Calculated transverse speed of sound, elastic constant C11, Poisson's ratio and maximum zone-centre phonon frequency without LO shift of crystals with the fluorite structure

Listed below are the transverse speed of sound, elastic constant C11, Poisson's ratio and maximum zone-centre phonon frequency without LO shift of 8 crystals with the fluorite structure, each of them calculated at the r2SCAN level with the unnamed code.

| crystal | transverse speed of sound (km/s) | C11 (GPa) | Poisson's ratio | max. phonon at Γ, no LO shift (cm⁻¹) |
|---|---|---|---|---|
| LiGa2 | 1.2 | 48.80 | 0.422 | 425.9 |
| ZnIn2 | 1.5 | 71.89 | 0.362 | 136.7 |
| PbF2 | 1.8 | 113.29 | 0.356 | 249.7 |
| CdF2 | 2.3 | 190.89 | 0.361 | 312.1 |
| LaH2 | 2.7 | 94.13 | 0.259 | 961.3 |
| LuH2 | 2.7 | 165.69 | 0.209 | 1223.1 |
| NiSi2 | 3.5 | 207.79 | 0.338 | 334.1 |
| YH2 | 3.6 | 136.41 | 0.226 | 1129.1 |

The maximum zone-centre phonon frequency without LO shift and the Poisson's ratio tend to run in opposite directions here: a higher maximum zone-centre phonon frequency without LO shift usually goes together with a lower Poisson's ratio. LiGa2 runs against this tendency: its maximum zone-centre phonon frequency without LO shift of 425.9 cm⁻¹ is higher than that of PbF2 (249.7 cm⁻¹), yet its Poisson's ratio, 0.422, is higher than the 0.356 found for PbF2.

The 3 crystals that contain hydrogen have a mean maximum zone-centre phonon frequency without LO shift of 1104.5 cm⁻¹, while the remaining ones have a mean of 291.7 cm⁻¹. Within this set, LuH2 has the highest maximum zone-centre phonon frequency without LO shift, at 1223.1 cm⁻¹, whereas ZnIn2 has the lowest maximum zone-centre phonon frequency without LO shift, at 136.7 cm⁻¹.